Calculated energy above the bulk and mean nearest-neighbour distance of sheets that contain oxygen

For 12 sheets that contain oxygen, the energy above the bulk and mean nearest-neighbour distance were calculated in the unnamed code at the rVV10 level and are listed below.

```
crystal             form  energy above the bulk (J/m²)  mean nearest-neighbour distance (Å)
Pt4SeS3O4       2 layers                           1.1                                 2.25
Tl2O            4 layers                           0.4                                 2.58
CuSnO2          4 layers                           0.4                                 2.04
CrW2MoO12   single layer                           0.4                                 1.75
SnPb5O6         2 layers                           0.5                                 2.30
ZnPbO2          3 layers                           0.6                                 2.13
SnPb3O4     single layer                           0.5                                 2.29
PdPtTe4O10  single layer                           0.9                                 1.94
Ti2PbBiO6   single layer                           0.6                                 2.03
CaCl2O4         2 layers                           0.4                                 1.73
V2MoO8          2 layers                           0.5                                 1.73
ZnMoO4      single layer                           0.4                                 1.85
```

There is no evident trend linking energy above the bulk to mean nearest-neighbour distance in the data below.